Here we look at 11 crystals that contain indium. Their effective electron mass and formation energy were calculated in SIESTA with LDA, and the table below shows the results.

```
crystal	structure	electron mass (mₑ)	formation energy (eV/atom)
AlGaInAs3	Imm2	0.040	-0.338
Al2In3BAs6	Cm	0.042	-0.165
Al2Ga2InAs5	Cm	0.052	-0.373
Al3In2As5	C2	0.070	-0.391
Ga3In2N5	R3m	0.080	-0.624
Ga4InAsP4	R3m	0.114	-0.324
ScAlIn2O6	R3	0.344	-2.875
Sc2Ga2InN5	Imm2	0.344	-1.241
ScInN2	C2/m	0.440	-1.338
YAl2InN4	C2/m	0.483	-1.384
YScAlInN4	Pmm2	0.691	-1.530
```

- As for the formation energy, the two ends of the range are marked by Al2In3BAs6 with −0.165 eV/atom and by ScAlIn2O6 with −2.875 eV/atom.
- If you plot the formation energy against the effective electron mass, most points follow a falling trend, so a larger effective electron mass usually means a lower formation energy.
- You can see an exception in Ga4InAsP4 and Al2Ga2InAs5: Ga4InAsP4 has the larger effective electron mass of the two, 0.114 mₑ compared with 0.052 mₑ, and still its formation energy (−0.324 eV/atom) is higher than that of Al2Ga2InAs5 (−0.373 eV/atom).
- The 4 crystals that contain scandium have a mean formation energy of −1.746 eV/atom, while the others average −0.514 eV/atom.